This section collects density and formation energy for 11 crystals that contain phosphorus. The values are results of PET-MAD-S 1.6 calculations carried out with UPET 0.3.1.

```
crystal    structure  density (g/cm³)  formation energy (eV/atom)
V4P            Pm-3m              5.0                      0.3091
In4Sb2AsP       P222              5.5                     -0.2690
Al4Sb3P         Pmm2              3.9                     -0.3356
AlBP2            R3m              2.6                     -0.3402
B2PN           P-4m2              3.1                     -0.3414
In8SbAs6P         Cm              5.5                     -0.3479
InPS4            I-4              3.0                     -0.5291
AlGa3P4         P3m1              3.7                     -0.5670
Al8As5P3          Cm              3.2                     -0.6549
Al5As3P2          Cm              3.2                     -0.6591
Ta3NbP4           C2             10.0                     -1.0357
```

For these crystals, knowing the formation energy says little about the density. If the table is split into the 5 crystals that contain aluminium and the remainder, the mean density is 3.3 g/cm³ in the first group and 5.3 g/cm³ in the second.